### Calculated density, transverse speed of sound and longitudinal speed of sound for crystals of space group Cm

The table lists density, transverse speed of sound and longitudinal speed of sound for 9 crystals of space group Cm, calculated with MACE-MPA-0 in MACE.

| crystal | density (g/cm³) | transverse speed of sound (km/s) | longitudinal speed of sound (km/s) |
|---|---|---|---|
| CaMgMn3O8 | 4.014 | 3.5 | 6.8 |
| Al2InAs3 | 4.303 | 2.6 | 5.0 |
| ZnCdGe2O4 | 5.004 | 1.4 | 2.5 |
| MnZnCd2Te4 | 5.211 | 1.6 | 3.3 |
| ScInO3 | 5.306 | 2.8 | 6.0 |
| Al3In3Bi2SbAs3 | 5.428 | 1.6 | 3.3 |
| BaSrZrRuO6 | 6.083 | 3.1 | 5.8 |
| Zr3Hf4TiO4 | 9.901 | 2.6 | 5.1 |
| HfW3Si5 | 10.851 | 3.3 | 5.9 |

As a rule, though not without exceptions, the transverse speed of sound is higher for crystals whose longitudinal speed of sound is higher. A departure from this pattern is seen for ScInO3 and BaSrZrRuO6. Their longitudinal speeds of sound are 6.0 km/s and 5.8 km/s, so ScInO3 has the higher longitudinal speed of sound, but the transverse speeds of sound are 2.8 km/s and 3.1 km/s, so the transverse speed of sound of ScInO3 is lower. The highest transverse speed of sound in the table belongs to CaMgMn3O8 (3.5 km/s), the lowest to ZnCdGe2O4 (1.4 km/s).